### Results of a calculation of net spin moment per atom and density of states near the Fermi level for films that contain cobalt

The table below lists the net spin moment per atom and density of states near the Fermi level of 11 films that contain cobalt, all of which were calculated with r2SCAN in the unnamed code.

| crystal | crystal structure | film | net moment per atom (μB) | DOS within 0.2 eV of the Fermi level (states/eV per atom) |
|---|---|---|---|---|
| Al2CoCu(110) | P4/mmm | 10.1 Å | 0.201 | 0.3 |
| Al4Co2Cu3(100) | – | 9 Å, Co at the surface | 0.258 | 0.4 |
| Mn5Al3Co10Si2(110) | – | 10 Å, Si at the surface | 1.303 | 0.4 |
| Al5Co4Pt(110) | P4/mmm | 7.9 Å | 0.311 | 0.4 |
| TiCoGe(10-10) | P-62m | 21.1 Å | 0.549 | 0.4 |
| AlCo3Cu5(100) | – | 8 Å, Co at the surface | 0.643 | 0.5 |
| Fe3Co5Ag2(110) | – | 10 Å, Ag at the surface | 1.783 | 0.5 |
| FeCo(110) | CsCl type | 6.0 Å | 2.345 | 0.6 |
| Al4Co3Ni2Ru3(100) | P2/m | 6.1 Å | 0.469 | 0.7 |
| Co3Rh(311) | Cu3Au type | 5.4 Å | 1.769 | 0.8 |
| Fe2Co3(0001) | – | 10 Å, Fe at the surface | 2.200 | 1.0 |

On the whole, the net spin moment per atom is larger where the density of states near the Fermi level is higher, even if not every pair of crystals follows this pattern. Not all crystals follow the trend, as Al4Co3Ni2Ru3(100) and Mn5Al3Co10Si2(110) show. The density of states near the Fermi level is higher for Al4Co3Ni2Ru3(100) (0.7 states/eV per atom versus 0.4 states/eV per atom), but the net spin moment per atom of Al4Co3Ni2Ru3(100), 0.469 μB, is smaller than that of Mn5Al3Co10Si2(110), 1.303 μB. The 3 crystals that contain iron have a mean density of states near the Fermi level of 0.7 states/eV per atom, while the remaining crystals average 0.5 states/eV per atom.